### Distance to the site's neighbours and change in volume per atom for point defects in crystals that contain scandium

Listed here are 14 point defects in crystals that contain scandium with their distance to the site's neighbours and change in volume per atom. All values were calculated with PET-MAD-S 1.6 in UPET 0.3.1.

<table>
<tr><th>crystal</th><th>crystal structure</th><th>defect</th><th>mean distance to neighbours (Å)</th><th>change in volume (%)</th></tr>
<tr><td>ScZr2CN2</td><td>P3m1</td><td>12.5% Nb</td><td>2.2837</td><td>-1.180</td></tr>
<tr><td>Sc</td><td>fcc</td><td>Hf-doped, cell of 27 atoms</td><td>3.2470</td><td>-0.814</td></tr>
<tr><td>YSc2N3</td><td>Immm</td><td>Ga-doped, cell of 30 atoms</td><td>2.3149</td><td>-0.499</td></tr>
<tr><td>ScP</td><td>rock salt</td><td>12.5% Zr</td><td>2.6599</td><td>-0.462</td></tr>
<tr><td>Sc4InN5</td><td>R-3m</td><td>20% O</td><td>2.2880</td><td>0.114</td></tr>
<tr><td>Sc5Al2N7</td><td>R-3m</td><td>4.76% O</td><td>2.2154</td><td>0.314</td></tr>
<tr><td>Y2Sc3N5</td><td>C2/m</td><td>Zr-doped, cell of 30 atoms</td><td>2.2690</td><td>0.444</td></tr>
<tr><td>YSc4InN6</td><td>C2</td><td>C-doped, cell of 36 atoms</td><td>2.2975</td><td>0.568</td></tr>
<tr><td>Sc3GaInN5</td><td>Cm</td><td>Zr-doped, cell of 30 atoms</td><td>2.2231</td><td>0.993</td></tr>
<tr><td>ScNi</td><td>P4/mmm</td><td>12.5% Pt, +3% biaxial strain in the (001) plane</td><td>2.9559</td><td>0.996</td></tr>
<tr><td>ScH2</td><td>fluorite</td><td>6.25% O</td><td>2.0738</td><td>1.578</td></tr>
<tr><td>Sc6GaN7</td><td>Immm</td><td>16.7% Zr</td><td>2.2407</td><td>1.594</td></tr>
<tr><td>YSc6N7</td><td>C2/m</td><td>14.3% S</td><td>2.5056</td><td>7.497</td></tr>
<tr><td>Sc5GaN6</td><td>P4/mmm</td><td>8.33% Si</td><td>2.3782</td><td>8.263</td></tr>
</table>

Of all entries, Sc5GaN6 with 8.33% Si has the largest change in volume per atom (8.263 %) and ScZr2CN2 with 12.5% Nb the smallest (-1.180 %). In this set of crystals, the distance to the site's neighbours does not follow the change in volume per atom in any clear way. For Zr-doped Sc3GaInN5 and ScNi with 12.5% Pt, the change in volume per atom is nearly identical (0.993 %, 0.996 %), while the distance to the site's neighbours is 2.2231 Å and 2.9559 Å respectively.